**Calculated mean nearest-neighbour distance, minimum optical phonon frequency and shear modulus for crystals that contain silicon**

The table lists mean nearest-neighbour distance, minimum optical phonon frequency and shear modulus for 11 crystals that contain silicon, all calculated at the PET-OMAD-S level with UPET.

```
crystal	mean nearest-neighbour distance (Å)	min. optical phonon at Γ (cm⁻¹)	shear modulus (GPa)
Si5Ge6Sn (Cm)	2.41	46	40
ZnSiSb2 (R3m)	2.58	41	19
SiGeSnN4 (Cm)	1.90	108	157
HfSi3C4 (Amm2)	1.92	121	90
ZrVPd2Si4 (Pmmm)	2.61	34	43
TiVSi3Ge (C2)	2.51	161	111
Cd2SiGeN4 (P2_1)	1.90	89	78
V2Ru3MoSi3 (Amm2)	2.43	78	103
Si7Ge5 (Pmm2)	2.38	65	46
MgSiO3 (R-3)	1.82	278	125
Ni3Si (Cu3Au type)	2.45	205	109
```

Of all entries, SiGeSnN4 has the highest shear modulus (157 GPa) and ZnSiSb2 the lowest (19 GPa). The shear modulus mostly follows the minimum optical phonon frequency: the higher the one, the higher the other, with some exceptions. Not every pair fits. Ni3Si has 205 cm⁻¹ for the minimum optical phonon frequency and SiGeSnN4 has 108 cm⁻¹, but the shear modulus of Ni3Si (109 GPa) is lower than that of SiGeSnN4 (157 GPa).